# Crystals that contain magnesium: bulk modulus and Poisson's ratio

This entry records calculated bulk modulus and Poisson's ratio for 9 crystals that contain magnesium. All values were obtained with LDA as implemented in SIESTA.

| crystal | structure | bulk modulus (GPa) | Poisson's ratio |
|---|---|---|---|
| MgZnPI | P3m1 | 36.67 | 0.397 |
| Mg3Sn | Cu3Au type | 52.27 | 0.262 |
| CaMgSe2 | P4/mmm | 59.30 | 0.230 |
| MgBr2 | CdI2 type | 24.86 | 0.261 |
| Mg3Bi2 | P-3m1 | 43.28 | 0.335 |
| Mg2TeS | Cm | 40.04 | 0.361 |
| Mg3CuO4 | Pm-3m | 180.96 | 0.222 |
| Mg2ZnHgTe3S | Pmm2 | 47.76 | 0.364 |
| Mg3NiO4 | Pm-3m | 190.29 | 0.219 |

The bulk modulus and the Poisson's ratio tend to move in opposite directions: where the bulk modulus is higher, the Poisson's ratio is mostly lower. Comparing Mg2ZnHgTe3S with MgBr2 gives a counterexample. The bulk modulus is higher for Mg2ZnHgTe3S (47.76 GPa against 24.86 GPa), while the Poisson's ratio is higher (0.364 against 0.261). The Poisson's ratio ranges from 0.219 for Mg3NiO4 to 0.397 for MgZnPI.